Crystals that contain calcium compared by volume per atom and formation energy

Here we collect calculated values of the volume per atom and formation energy for 13 crystals that contain calcium. Every value comes from SevenNet-0 calculations run in SevenNet 0.13.0.

| crystal | volume per atom (Å³) | formation energy (eV/atom) |
|---|---|---|
| Ca3MgOF6 (Pmn2_1) | 13.95 | -3.59 |
| CaLiAlF6 (P-31c) | 12.10 | -3.56 |
| Sr2CaTi2O7 (I4mm) | 12.92 | -3.13 |
| CaLi2Ta2O7 (I4/mmm) | 12.08 | -2.82 |
| CaSO4 (F-43m) | 25.79 | -2.14 |
| Ca3CdCu2O6 (P2/m) | 12.91 | -1.77 |
| SrCaCd2O4 (P4/mmm) | 15.49 | -1.76 |
| Ca3SiO (Imma) | 21.14 | -1.49 |
| CaS3 (Pmm2) | 21.37 | -0.81 |
| CaPd2Si2 (I4/mmm) | 17.74 | -0.81 |
| CaSn3 (Cu3Au type) | 27.37 | -0.40 |
| K2CaH4 (I4/mmm) | 19.78 | -0.35 |
| SrCa6Si (P4/mmm) | 36.50 | -0.04 |

- The volume per atom ranges from 12.08 Å³ for CaLi2Ta2O7 up to 36.50 Å³ for SrCa6Si.
- The formation energy and the volume per atom tend to rise together: a higher formation energy mostly goes with a larger volume per atom.
- The trend does not hold for CaPd2Si2 and CaSO4. Although the formation energy of CaPd2Si2 is higher (-0.81 eV/atom against -2.14 eV/atom), its volume per atom of 17.74 Å³ is smaller than the 25.79 Å³ of CaSO4.
- Another counter-example is given by CaLi2Ta2O7 and Ca3MgOF6. Although CaLi2Ta2O7 has a higher formation energy (-2.82 eV/atom, against -3.59 eV/atom for Ca3MgOF6), its volume per atom of 12.08 Å³ is smaller than the 13.95 Å³ found for Ca3MgOF6.
- The mean volume per atom is 25.13 Å³ among the 3 crystals that contain silicon and 17.38 Å³ among those that do not.

Whether all of these crystals can be made is not something these calculations reveal, and some exist only on paper.